Computed band gaps across crystals that contain phosphorus

None of the values below were measured. The band gaps of these 13 crystals that contain phosphorus were calculated with GLLB-SC in GPAW. The structures themselves come from an earlier relaxation with PBEsol. No calculation was needed for the mean atomic mass, which the formula determines.

```
crystal,structure,mean atomic mass (u),band gap (eV)
AlIn3P4,P3m1,61.9,2.12
AlInAsP,Pm,61.9,1.95
Al2GaP3,Imm2,36.1,2.73
CsTlP2S6,Imm2,59.2,3.33
Mg3AsP,P-42m,35.8,2.04
Al4As3P,Cm,45.5,2.92
Ca2PCl,R-3m,36.6,3.06
Ga4AsP3,P-43m,55.8,2.15
B2SbP,P-4m2,43.6,0.86
Al2BP3,Imm2,26.3,1.59
Mg2PCl,P-6m2,28.8,3.45
ZrP2S6,Fdd2,38.4,3.61
GaB3P4,P-43m,28.3,0.62
```

Knowing the band gap of a crystal here says little about its mean atomic mass. ZrP2S6 tops the list for band gap with 3.61 eV, while GaB3P4 comes last with 0.62 eV.